This table contains calculated values of the mean nearest-neighbour distance and formation energy for 9 crystals of three elements. The calculations were made with r2SCAN+D3(BJ)-ATM in the unnamed plane-wave code.

```json
[
  {"crystal": "LiAlTe2", "structure": "Amm2", "mean nearest-neighbour distance (Å)": 2.704, "formation energy (eV/atom)": -0.568},
  {"crystal": "Mo2Se3S", "structure": "P-6m2", "mean nearest-neighbour distance (Å)": 2.487, "formation energy (eV/atom)": -0.824},
  {"crystal": "WSeS", "structure": "Pm", "mean nearest-neighbour distance (Å)": 2.447, "formation energy (eV/atom)": -0.804},
  {"crystal": "Mo3SnS8", "structure": "Imm2", "mean nearest-neighbour distance (Å)": 2.429, "formation energy (eV/atom)": -0.708},
  {"crystal": "Zr3AlN", "structure": "Cmcm", "mean nearest-neighbour distance (Å)": 2.390, "formation energy (eV/atom)": -1.125},
  {"crystal": "Zn3CdS4", "structure": "P-43m", "mean nearest-neighbour distance (Å)": 2.360, "formation energy (eV/atom)": -0.971},
  {"crystal": "YAgO2", "structure": "R-3m", "mean nearest-neighbour distance (Å)": 2.109, "formation energy (eV/atom)": -2.501},
  {"crystal": "SrTa2O6", "structure": "P-31m", "mean nearest-neighbour distance (Å)": 2.048, "formation energy (eV/atom)": -3.280},
  {"crystal": "AlI3O9", "structure": "P6_3", "mean nearest-neighbour distance (Å)": 1.821, "formation energy (eV/atom)": -0.980}
]
```

Where the mean nearest-neighbour distance is larger, the formation energy is usually higher too. Mo2Se3S does not follow this tendency. Compared with Mo3SnS8, it has the larger mean nearest-neighbour distance (2.487 Å against 2.429 Å), but the lower formation energy (−0.824 eV/atom against −0.708 eV/atom). A mean nearest-neighbour distance of 2.704 Å is calculated for LiAlTe2, the largest value in the table. The smallest, 1.821 Å, belongs to AlI3O9.